The table lists the maximum shift of a host atom, defect formation energy and outward shift of the neighbours of 11 selenium vacancies in crystals that contain selenium, as calculated at the MACE-MPA-0+D3(BJ) level with MACE 0.3.16.

| crystal | crystal structure | defect | max. shift of a host atom (Å) | defect formation energy (eV) | mean outward shift of neighbours (Å) |
|---|---|---|---|---|---|
| La4Se3O4 | Amm2 | Se vacancy (5-fold site), cell of 32 atoms | 1.279 | 0.99 | -1.2 |
| K2Se3 | Cmc2_1 | Se vacancy (5-fold site), cell of 29 atoms | 0.698 | -0.59 | -0.6 |
| BiSbSe3 | – | Se vacancy (next to 2 Bi and 1 Sb), sheet, cell of 19 atoms | 0.205 | 1.57 | -0.1 |
| W2Se3S | P3m1 | Se vacancy (site 1 of 3), cell of 23 atoms | 0.158 | 2.80 | -0.1 |
| Ga4TeSe2S | P3m1 | Se vacancy (site 1 of 2), cell of 31 atoms | 0.100 | 3.00 | -0.1 |
| Mo2Se3S | P3m1 | Se vacancy (site 2 of 3), cell of 23 atoms | 0.049 | 2.83 | 0.0 |
| Th2SeN2 | I4/mmm | Se vacancy, cell of 24 atoms | 0.155 | 3.72 | 0.0 |
| Mo2TeSeS2 | P3m1 | Se vacancy, cell of 23 atoms | 0.077 | 2.83 | 0.0 |
| W2Mo2Se7S | P3m1 | Se vacancy (site 1 of 7), cell of 35 atoms | 0.041 | 3.00 | 0.0 |
| W3MoSe8 | P-6m2 | Se vacancy (site 1 of 4), cell of 35 atoms | 0.055 | 3.07 | 0.1 |
| ZrSe2 | CdI2 type | Se vacancy, cell of 26 atoms | 0.265 | 2.24 | 0.3 |

A higher defect formation energy is, in most cases, accompanied by a smaller maximum shift of a host atom. A departure from this tendency is seen for the Se vacancy in Th2SeN2 and the Se vacancy in Mo2Se3S. Although the defect formation energy of the Se vacancy in Th2SeN2 (3.72 eV) is higher than that of the Se vacancy in Mo2Se3S (2.83 eV), its maximum shift of a host atom is larger, at 0.155 Å against 0.049 Å. Among the crystals listed, the maximum shift of a host atom is largest for the Se vacancy in La4Se3O4, at 1.279 Å, and smallest for the Se vacancy in W2Mo2Se7S, at 0.041 Å. When the crystals are divided according to whether they contain sulfur, mean maximum shifts of a host atom of 0.085 Å (for the 5 that do) and 0.443 Å (for the others) are found. Only neutral defects are treated here, and the pure elements serve as the reservoir for exchanged atoms in the energies.